The table below collects the density of states near the Fermi level and work function for 10 films with (11-20) faces, computed with PBE in VASP.

| crystal | crystal structure | film | DOS within 0.2 eV of the Fermi level (states/eV per atom) | work function (eV) |
|---|---|---|---|---|
| Zr2Hf2N3(11-20) | R3m | 4.8 Å | 0.724 | 3.3 |
| Sc2Al5(11-20) | – | 10 Å, Sc at the surface | 0.937 | 3.4 |
| Rh2Mo(11-20) | – | 8 Å, Mo at the surface | 1.756 | 4.0 |
| CdCu2Sn(11-20) | P-6m2 | 4.2 Å | 0.682 | 4.2 |
| TaW2MoN4(11-20) | P3m1 | 5.7 Å | 0.775 | 4.3 |
| CoRh(11-20) | R-3m | 4.0 Å | 1.719 | 4.4 |
| TaSi2SnC2(11-20) | P3m1 | 7.8 Å | 0.337 | 4.4 |
| Co2Rh(11-20) | CdI2 type | 6.5 Å | 1.316 | 4.4 |
| WSiC2(11-20) | R3m | 9.3 Å | 0.401 | 4.6 |
| IrRu(11-20) | WC type | 8.2 Å | 1.589 | 4.7 |

Of all the crystals here, IrRu(11-20) gives the largest work function, 4.7 eV, and Zr2Hf2N3(11-20) the smallest work function, 3.3 eV. Sorting these crystals by density of states near the Fermi level tells us nothing clear about their work function.